Below are gap between filled and empty levels, outward shift of the neighbours and defect formation energy of 10 point defects in crystals that contain selenium. The values come from PBE+D3 calculations run in CP2K.

| crystal | crystal structure | defect | gap between filled and empty levels (eV) | mean outward shift of neighbours (Å) | defect formation energy (eV) |
|---|---|---|---|---|---|
| GeSeS | P3m1 | S vacancy (site 2 of 2), cell of 23 atoms | 0.00 | 0.10 | 1.0 |
| Sn4SeS7 | Pm | S vacancy (site 4 of 7), cell of 23 atoms | 0.30 | 0.03 | 1.5 |
| Bi4Se3 | R-3m | Se-on-Bi antisite (next to 3 Bi and 3 Se), cell of 28 atoms | 0.00 | 0.01 | −1.0 |
| SnSeS | P6_3mc | S-on-Se antisite, +1.6% biaxial strain in the (0001) plane, cell of 24 atoms | 0.50 | −0.02 | −0.2 |
| Sn4Se3S5 | Pm | Se-on-Sn antisite (site 3 of 4), cell of 24 atoms | 0.68 | −0.03 | 1.6 |
| Hg2TeSe | R3m | Se vacancy, cell of 27 atoms | 0.00 | −0.07 | 1.0 |
| SiSnSe2S2 | Pm | S vacancy (next to 2 Si and 1 Sn), cell of 23 atoms | 0.33 | −0.09 | 1.3 |
| Cd2TeSe | P-4m2 | Te vacancy, cell of 31 atoms | 1.11 | −0.25 | 2.5 |
| InSb3Te3Se3 | P1 | Te vacancy (next to 2 In and 1 Sb), cell of 29 atoms | 0.20 | −0.29 | 1.0 |
| Zn3CdSe2S2 | P3m1 | Se vacancy (next to 3 Cd and 1 Zn), cell of 31 atoms | 1.48 | −0.32 | 1.7 |

- The highest defect formation energy in the table belongs to the Te vacancy in Cd2TeSe (2.5 eV), the lowest to the Se-on-Bi antisite in Bi4Se3 (−1.0 eV).
- Defect formation energy and gap between filled and empty levels tend to rise together: where defect formation energy is higher, gap between filled and empty levels is usually larger.
- An exception: the S vacancy in GeSeS has a higher defect formation energy than the S-on-Se antisite in SnSeS (1.0 eV, −0.2 eV), while its gap between filled and empty levels of 0.00 eV is smaller than the 0.50 eV of the S-on-Se antisite in SnSeS.

Neutral defects only. Each energy assumes atoms are exchanged with the pure elements.